## Overview of band gap, effective electron mass and effective hole mass for crystals that contain aluminium

Below are 9 crystals that contain aluminium with their band gap, effective electron mass and effective hole mass, as calculated in SIESTA 5.4.2 with revPBE. Before these calculations, all structures were relaxed with PBEsol. The mean atomic mass column is taken from the formula rather than from the calculations.

```
crystal,structure,band gap (eV),electron mass (mₑ),hole mass (mₑ),mean atomic mass (u)
ScAl4Ga2InO12,P1,3.28,0.4,3.6,30.0
Al3BiO6,R3,2.72,0.6,1.7,38.6
KAl2TlF8,Cmmm,5.30,0.8,1.5,37.5
BaAl2SnO6,I-42m,0.89,0.3,1.0,40.6
LaYAl2O6,P4/mmm,3.22,0.5,0.8,37.8
Al5GaN6,P3m1,3.65,0.3,0.8,24.1
YSc2AlN4,Cm,0.39,0.3,0.5,32.7
AlP,zinc blende,1.62,0.3,0.3,29.0
YSc2AlN4,I-4m2,0.41,0.2,0.3,32.7
```

On the whole, the effective hole mass and the effective electron mass go up together: a larger effective hole mass tends to come with a larger effective electron mass. ScAl4Ga2InO12 and KAl2TlF8 do not follow this. The effective hole mass of ScAl4Ga2InO12 is larger (3.6 mₑ versus 1.5 mₑ), but its effective electron mass of 0.4 mₑ is smaller than the 0.8 mₑ of KAl2TlF8. Crystals that contain oxygen (4 of them) have a mean effective hole mass of 1.8 mₑ, compared with 0.7 mₑ for the others.

Keep in mind that revPBE tends to give band gaps smaller than the measured values.